The formation energy, volume per atom and density given here for 11 crystals of space group C2/m were calculated, with MACE-MPA-0 as the method and MACE as the code. No calculation was needed for the mean atomic mass, which is given by the formula.

```
crystal    formation energy (eV/atom)  volume per atom (Å³)  density (g/cm³)  mean atomic mass (u)
Sc4GeO8                       -3.1723                 12.32             3.94                  29.3
Cr3S4                         -0.6648                 17.06             3.95                  40.6
BaZrAl8                       -0.1314                 20.76             3.55                  44.4
LuAlO3                        -3.3772                 11.42             7.27                  50.0
LaCoP3                        -0.5232                 21.11             4.58                  58.2
Ge2SnSe3                      -0.2820                 24.22             5.72                  83.5
Nb2W3                         -0.0528                 16.82            14.56                 147.5
Mg3Zn2O5                      -2.2766                  9.86             4.78                  28.4
AlBiO3                        -2.0631                 13.13             7.18                  56.8
ScAl6GaN8                     -1.1260                  9.06             4.45                  24.3
Ta2Nb2CN3                     -0.9327                 10.91            11.44                  75.2
```

The formation energy and the volume per atom broadly follow each other in this table: where one is higher, the other is mostly larger. An example that does not fit is Nb2W3, whose formation energy (-0.0528 eV/atom) is higher than that of LaCoP3 (-0.5232 eV/atom), although its volume per atom (16.82 Å³) is smaller than that of LaCoP3 (21.11 Å³). Averaged over the 4 crystals that contain oxygen, the volume per atom is 11.68 Å³. For the rest it is 17.13 Å³.